Calculated with SevenNet-0 in SevenNet: density and lattice parameter a of 16 crystals of space group Fd-3m that contain oxygen. Unlike the other columns, the mean atomic mass needs no calculation. The formula fixes it.

```
crystal   mean atomic mass (u)  density (g/cm³)  a (Å)
GeO2                     34.88              2.7   7.99
Cu3O4                    36.38              5.9   8.32
TiO2                     26.62              1.8   8.41
Sc2Os2O7                 52.94              7.8   9.97
Y2Ge2O7                  39.55              5.7  10.04
Y2Mn2O7                  36.33              5.2  10.05
Y2Ti2O7                  35.05              4.8  10.19
Os2Sb2O7                 66.91              9.1  10.23
LiTe2O6                  39.79              4.2  10.42
Os2Bi2O7                 82.76             10.6  10.45
CsW2O6                   66.29              6.8  10.51
Y2Hf2O7                  58.80              7.4  10.52
Hf2Sb2O7                 64.77              7.9  10.62
Sn2Sb2O7                 53.90              6.6  10.62
Sn2Bi2O7                 69.76              8.2  10.74
Pb2Sb2O7                 69.99              8.0  10.85
```

Lattice parameter a and mean atomic mass tend to rise together. A larger lattice parameter a usually comes with a higher mean atomic mass. The tendency does not always hold. For Sn2Sb2O7, the lattice parameter a is larger than for Os2Sb2O7 (10.62 Å against 10.23 Å), and still its mean atomic mass is lower (53.90 u against 66.91 u).